### Surface energy and band gap: results for films that contain sulfur

Here are the calculated surface energy and band gap of 12 films that contain sulfur. Method: r2SCAN, run in the unnamed code.

```
crystal           crystal structure    film  surface energy (J/m²)  band gap (eV)
MgZn4S5(100)                   Imm2   3.8 Å                  0.464           3.50
MgCdHg3S5(100)                 Imm2   8.3 Å                  0.351           1.43
Zn2BeSe2S(11-20)               P3m1   3.8 Å                  0.258           3.62
Zn5Te3S2(11-20)                 R3m   6.1 Å                  0.309           2.21
CsAg3S2(100)                   C2/m   7.3 Å                  0.470           1.27
SrSO3(010)                   P2_1/m   7.9 Å                  0.670           4.51
KYS2(11-20)                    R-3m   4.1 Å                  0.592           3.55
Cd4TeS3(11-20)                 R-3m   7.8 Å                  0.508           0.62
Pb3Se2S(010)                   Immm   9.1 Å                  0.279           1.13
KBiS2(10-10)                   R-3m  10.8 Å                  0.619           0.00
Sc3S2(11-20)                   R-3m   5.3 Å                  1.214           0.00
Zn2SeS(11-20)                  P3m1   7.8 Å                  0.402           2.91
```

Knowing the band gap of a crystal here does not tell much about its surface energy. Of the crystals, 3 contain selenium. Their mean surface energy is 0.313 J/m², against 0.577 J/m² for the others.